Work function and surface energy across films that contain germanium

Logged here are 10 films that contain germanium with their work function and surface energy, computed at the PBE level using GPAW 26.7.0.

```
crystal          crystal structure    film  work function (eV)  surface energy (J/m²)
SiGe2C(11-20)                 P3m1   9.0 Å                4.57                    0.6
Pd2SiGe(100)                  Pmma   4.9 Å                4.67                    0.6
ZrGeTe(100)                 P4/nmm   9.6 Å                4.26                    1.1
NiPdGe2(100)                Pmn2_1   8.8 Å                4.53                    1.2
LuAuGe(11-20)               P6_3mc   6.7 Å                4.33                    1.2
ScAuGe(110)           half-Heusler   6.7 Å                4.36                    1.4
NiIrRu2Ge2(001)              P-4m2  12.5 Å                4.55                    1.5
YGe(100)                      Cmcm   8.6 Å                3.78                    1.5
TiCuGe(100)                   Cmcm   7.5 Å                4.06                    1.6
NbGe2(0001)                 P6_222   6.8 Å                4.23                    1.8
```

Taken across the table, the crystals with the higher surface energy mostly show the smaller work function. It does not hold for NiIrRu2Ge2(001) against ZrGeTe(100): surface energy 1.5 J/m² against 1.1 J/m², but work function 4.55 eV against 4.26 eV, so the work function of NiIrRu2Ge2(001) is larger.